### Shear modulus, mean nearest-neighbour distance and minimum optical phonon frequency of crystals of space group Cmmm

This table gathers calculated values of the shear modulus, mean nearest-neighbour distance and minimum optical phonon frequency for 12 crystals of space group Cmmm. All of them come from PET-MAD-S 1.6 calculations run in UPET 0.3.1.

\begin{tabular}{lrrr}
\hline
crystal & shear modulus (GPa) & mean nearest-neighbour distance (Å) & min. optical phonon at Γ (cm⁻¹) \\
\hline
TiAl5Ru6 & 103.89 & 2.59 & 136.7 \\
AgMo & 44.01 & 2.64 & 57.2 \\
Hf2TiC3 & 177.33 & 2.24 & 126.7 \\
WGeO4 & 142.16 & 1.90 & 137.1 \\
RbK3F4 & 18.98 & 2.68 & 80.0 \\
NbW & 70.12 & 2.79 & 145.8 \\
ZrSiO4 & 136.70 & 1.84 & 146.4 \\
TiSi & 56.86 & 2.61 & 157.1 \\
AlRe2B2 & 153.84 & 2.11 & 92.3 \\
GaIn3Te4 & 17.90 & 3.07 & 34.1 \\
NbInS2O2 & 52.37 & 2.16 & -73.1 \\
HfTa2NbN4 & 89.87 & 2.21 & -260.4 \\
\hline
\end{tabular}

The highest shear modulus in this set belongs to Hf2TiC3 (177.33 GPa), and the lowest shear modulus belongs to GaIn3Te4 (17.90 GPa). As a broad tendency, the crystals with a larger mean nearest-neighbour distance are the ones with a lower shear modulus, though not in every case. The comparison between TiAl5Ru6 and NbInS2O2 departs from this pattern, since TiAl5Ru6 has the larger mean nearest-neighbour distance, 2.59 Å against 2.16 Å, while its shear modulus is higher, 103.89 GPa against 52.37 GPa. The comparison of Hf2TiC3 with ZrSiO4 gives another exception. Although the mean nearest-neighbour distance of Hf2TiC3 is larger at 2.24 Å, against 1.84 Å for ZrSiO4, its shear modulus of 177.33 GPa is higher than the 136.70 GPa found for ZrSiO4. For Hf2TiC3 and HfTa2NbN4, the mean nearest-neighbour distance is almost equal, at 2.24 Å and 2.21 Å, whereas the shear modulus is clearly different, at 177.33 GPa and 89.87 GPa. Where the table lists a negative phonon frequency, the value should be read as imaginary, and such a frequency means the structure is not stable as given.